## Table of work function, maximum atomic spin moment and density of states near the Fermi level for films with (110) faces that contain nickel

The work function, maximum atomic spin moment and density of states near the Fermi level given here for 7 films with (110) faces that contain nickel are calculated values (PBEsol, Quantum ESPRESSO).

| crystal | crystal structure | film | work function (eV) | max. spin moment of an atom (μB) | DOS within 0.2 eV of the Fermi level (states/eV per atom) |
|---|---|---|---|---|---|
| FeNi2(110) | – | 7 Å, Fe at the surface | 4.033 | 2.87 | 1.391 |
| MnNiSb(110) | half-Heusler | 8.2 Å | 4.430 | 3.61 | 0.366 |
| Fe3Ni2(110) | C2/m | 3.8 Å | 4.613 | 2.77 | 1.040 |
| Co5Ni2(110) | – | 9 Å, Ni at the surface | 4.645 | 1.74 | 1.221 |
| FeCoNi2B2(110) | Fmm2 | 7.2 Å | 4.704 | 2.48 | 0.866 |
| CoNi2Cu2(110) | I4/mmm | 3.5 Å | 4.936 | 1.86 | 1.308 |
| Ni2Pt(110) | – | 8 Å, Pt at the surface | 5.291 | 0.78 | 1.698 |

The largest maximum atomic spin moment in the table is found for MnNiSb(110), with 3.61 μB. The smallest maximum atomic spin moment is that of Ni2Pt(110), with 0.78 μB. For most pairs of crystals in the table, the one with the larger work function has the smaller maximum atomic spin moment. One deviation concerns MnNiSb(110) and FeNi2(110): with 4.430 eV against 4.033 eV, MnNiSb(110) has the larger work function, yet its maximum atomic spin moment, 3.61 μB, is larger than the 2.87 μB of FeNi2(110).